We ran PBE+U calculations in VASP 6.6.1 for 8 crystals that contain tin. The table gives the resulting formation energy, net spin moment per atom and volume per atom for each of them.

<table>
<tr><th>crystal</th><th>structure</th><th>formation energy (eV/atom)</th><th>net moment per atom (μB)</th><th>volume per atom (Å³)</th></tr>
<tr><td>V4Sn2O9F2</td><td>C2/m</td><td>-2.35</td><td>0.235</td><td>12.66</td></tr>
<tr><td>CaCoSn2O6</td><td>C2/c</td><td>-2.16</td><td>0.300</td><td>13.25</td></tr>
<tr><td>HfCr4Sn5O15</td><td>Cm</td><td>-2.05</td><td>0.405</td><td>13.08</td></tr>
<tr><td>Na2MnSnO4</td><td>Pmn2_1</td><td>-1.96</td><td>0.625</td><td>15.76</td></tr>
<tr><td>CoSnO3</td><td>R-3</td><td>-1.75</td><td>0.000</td><td>11.79</td></tr>
<tr><td>BaEuSnS4</td><td>P2_1/c</td><td>-1.69</td><td>1.000</td><td>28.24</td></tr>
<tr><td>GdCoSn</td><td>Pnma</td><td>-0.44</td><td>2.377</td><td>20.60</td></tr>
<tr><td>Eu6Al22Sn</td><td>Fm-3m</td><td>-0.16</td><td>1.513</td><td>21.86</td></tr>
</table>

- Looking at the formation energy column, the values range from -2.35 eV/atom for V4Sn2O9F2 up to -0.16 eV/atom for Eu6Al22Sn.
- On the whole, a higher formation energy tends to come with a larger net spin moment per atom.
- This does not hold for CoSnO3 and CaCoSn2O6. The formation energy of CoSnO3 is higher (-1.75 eV/atom against -2.16 eV/atom), but its net spin moment per atom of 0.000 μB is smaller than the 0.300 μB of CaCoSn2O6.
- Splitting the table helps here: the 5 crystals that contain oxygen have an average formation energy of -2.05 eV/atom, the other crystals one of -0.76 eV/atom.